The table below covers 10 crystals of three elements. The band gaps in it were calculated with HSE06, using Quantum ESPRESSO 7.5. The structures weren't relaxed again. They had been relaxed with r2SCAN before. Keep in mind that the mean atomic mass comes from the formula, not from the calculations.

```
crystal             mean atomic mass (u)  band gap (eV)
CaMoN2 (P6_3/mmc)                   41.0           0.56
CsKS2 (P-62m)                       59.0           2.64
Li2PtH6 (Fm-3m)                     23.9           3.93
TaNbO5 (Pm)                         50.6           3.10
CaWO4 (I4_1/a)                      48.0           5.64
CrMoO6 (Amm2)                       30.5           2.84
CsMgCl3 (P6_3/mmc)                  52.7           6.69
NaHS (P2_1/m)                       18.7           4.39
CaMoO4 (I4_1/a)                     33.3           4.83
ZrBeSi (P6_3/mmc)                   42.8           0.00
```

The band gap spans from 0.00 eV for ZrBeSi up to 6.69 eV for CsMgCl3. Mean atomic mass and band gap don't seem to be connected in any clear way for these crystals.